**Crystals of space group C2/m: maximum zone-centre phonon frequency without LO shift and minimum optical phonon frequency**

Calculations with PBEsol, carried out in VASP, provide the maximum zone-centre phonon frequency without LO shift and minimum optical phonon frequency of the 16 crystals of space group C2/m listed in the table below. Unlike the other columns, the mean atomic mass is not calculated but is determined by the formula alone.

| crystal | max. phonon at Γ, no LO shift (cm⁻¹) | min. optical phonon at Γ (cm⁻¹) | mean atomic mass (u) |
|---|---|---|---|
| K2LaLuTe4 | 148.4 | 53 | 112.8 |
| Ag2Pt3 | 193.9 | 96 | 160.2 |
| Pd2Pt3 | 207.4 | 106 | 159.6 |
| Zn2Ni3Sn2 | 255.0 | 80 | 77.8 |
| PbSbS2Br | 288.0 | 20 | 94.6 |
| Al5Ag | 302.6 | 95 | 40.5 |
| CoNi3 | 305.5 | 147 | 58.8 |
| NbMoSi4 | 395.2 | 196 | 50.2 |
| CoSi | 437.8 | 205 | 43.5 |
| WMoSi4 | 440.0 | 163 | 65.4 |
| Si2Ge | 497.9 | 98 | 42.9 |
| Sr2AgAuO4 | 559.5 | 67 | 68.0 |
| Sr4SnPbO8 | 676.0 | −62 | 57.5 |
| Mg2GeSnO6 | 689.3 | 75 | 33.6 |
| ScAlCu2O4 | 719.6 | 92 | 32.9 |
| Al3InO6 | 852.9 | 125 | 29.2 |

The maximum zone-centre phonon frequency without LO shift ranges from 148.4 cm⁻¹ for K2LaLuTe4 to 852.9 cm⁻¹ for Al3InO6. As a general tendency, rather than a rule, the crystals with a higher mean atomic mass are those with a lower maximum zone-centre phonon frequency without LO shift. Compared with Al5Ag, Sr2AgAuO4 has the higher mean atomic mass (68.0 u against 40.5 u) and nevertheless the higher maximum zone-centre phonon frequency without LO shift (559.5 cm⁻¹ against 302.6 cm⁻¹), contrary to the tendency. A mean maximum zone-centre phonon frequency without LO shift of 699.5 cm⁻¹ is found for the 5 crystals that contain oxygen, compared with 315.6 cm⁻¹ for the rest of the table. By convention, imaginary phonon frequencies are reported in the table as negative numbers. Any such value signifies that the structure is unstable in this form.